Calculated band gap, effective electron mass, volume per atom and effective hole mass are given here for 9 crystals that contain tin. The method is WC, and the program is SIESTA 5.4.2.

```
crystal           band gap (eV)  electron mass (mₑ)  volume per atom (Å³)  hole mass (mₑ)
Si3SnO8 (C2/m)              2.9               0.380                 8.954            1.34
Sr2SnO4 (I4/mmm)            2.5               0.350                15.042            1.36
WSiSn2O8 (R3m)              1.5               0.559                27.257            3.05
Zn2SiSnN4 (Pc)              1.4               0.184                11.920            0.52
SiGe2SnO8 (P-1)             1.2               0.224                 9.885            1.46
SnC (P6_3mc)                0.9               0.083                16.361            0.21
Mg2Ge3Sn3O8 (Pm)            0.9               0.404                14.487            1.67
SiGeSn2O8 (Pmmm)            0.5               0.180                10.796            1.77
Si5Sn3 (P-43m)              0.4               0.164                25.375            0.15
```

Of the crystals in the table, WSiSn2O8 has the largest effective hole mass, at 3.05 mₑ. The smallest effective hole mass belongs to Si5Sn3, at 0.15 mₑ. The effective hole mass and the effective electron mass tend to rise together in this table. One exception is SiGeSn2O8. Its effective hole mass of 1.77 mₑ exceeds the 1.34 mₑ of Si3SnO8. Its effective electron mass, 0.180 mₑ, is nevertheless smaller than the 0.380 mₑ of Si3SnO8.